### Crystals that contain boron compared by density and volume per atom

I calculated the density and volume per atom for 12 crystals that contain boron with PBE, using the unnamed plane-wave code, and put the results in the table below. The mean atomic mass column comes straight from the formula, not from the calculations.

| crystal | mean atomic mass (u) | density (g/cm³) | volume per atom (Å³) |
|---|---|---|---|
| NaB2 (F-43m) | 14.87 | 2.4 | 10.3 |
| Al3BP4 (P-43m) | 26.96 | 2.4 | 18.4 |
| B2Te (P4/mmm) | 49.74 | 4.2 | 19.8 |
| BiB (CsCl type) | 109.89 | 9.6 | 18.9 |
| B5As2 (P6_3/mmc) | 29.13 | 4.0 | 12.0 |
| HfB4 (R-3m) | 44.35 | 6.4 | 11.6 |
| Al2BN3 (I-4m2) | 17.80 | 3.3 | 9.0 |
| HfSi2B4 (Pmmm) | 39.70 | 6.0 | 11.0 |
| Ag3B (P-6m2) | 83.61 | 9.1 | 15.3 |
| SrPtB2 (P4/mmm) | 76.08 | 7.8 | 16.1 |
| Al3BSb2 (Cmc2_1) | 55.88 | 4.0 | 23.4 |
| B3C (Im-3m) | 11.11 | 2.9 | 6.3 |

Going up in density, the mean atomic mass mostly goes up as well: a higher density tends to come with a higher mean atomic mass. A case that breaks the pattern is HfSi2B4. Its density is higher than that of Al3BSb2 (6.0 g/cm³ vs. 4.0 g/cm³), and still its mean atomic mass is lower, 39.70 u against 55.88 u for Al3BSb2. More room per atom is what makes Al3BSb2 less dense than HfSi2B4: 23.4 Å³ versus 11.0 Å³. That outweighs the heavier atoms of Al3BSb2, since density is just mean atomic mass over volume per atom. Taking the 3 crystals that contain aluminium as one group, their mean density is 3.2 g/cm³, while the other crystals average 5.8 g/cm³.